The mean nearest-neighbour distance, maximum atomic spin moment and formation energy of crystals that contain copper

Each of the 15 crystals that contain copper below appears with its mean nearest-neighbour distance, maximum atomic spin moment and formation energy. The values come from calculations with HSE06 in the unnamed code.

| crystal | structure | mean nearest-neighbour distance (Å) | max. spin moment of an atom (μB) | formation energy (eV/atom) |
|---|---|---|---|---|
| Fe7Cu | Fm-3m | 2.62 | 3.186 | 0.0605 |
| MnCu3Se2S2 | Cmm2 | 2.27 | 3.232 | −0.3226 |
| MnCuO2 | I4_122 | 1.94 | 3.411 | −1.1307 |
| Mn3CuO4 | Fmmm | 1.93 | 3.139 | −1.3239 |
| Sr4MnCuO6 | C2/m | 2.07 | 3.290 | −2.2958 |
| CuWO4 | P2/c | 1.85 | 0.790 | −1.6422 |
| AlNi2Cu3O6 | C2/m | 1.85 | 0.934 | −1.3345 |
| Nb2Cu3O8 | P-1 | 1.90 | 0.761 | −1.8103 |
| FeCu3Se2S2 | Cmm2 | 2.30 | 3.471 | −0.2959 |
| MnCu2SiS4 | Pmn2_1 | 2.22 | 4.468 | −0.7690 |
| NiCu3O4 | Fmmm | 1.89 | 0.737 | −0.8436 |
| MnAlCu2 | Heusler | 2.60 | 4.266 | −0.2131 |
| Al2NiCu3O6 | C2/m | 1.84 | 1.703 | −1.7858 |
| NiCuO2 | R-3m | 1.84 | 1.390 | −0.8585 |
| CoCu3 | Cu3Au type | 2.58 | 1.996 | 0.0016 |

The table shows a tendency for the mean nearest-neighbour distance to increase along with the maximum atomic spin moment. One exception involves MnCuO2 and CoCu3. Although MnCuO2 has the larger maximum atomic spin moment, with 3.411 μB against 1.996 μB, its mean nearest-neighbour distance of 1.94 Å is smaller than that of CoCu3, 2.58 Å. Of the crystals in the table, 6 contain manganese. Their mean maximum atomic spin moment is 3.634 μB, against 1.663 μB for the remainder.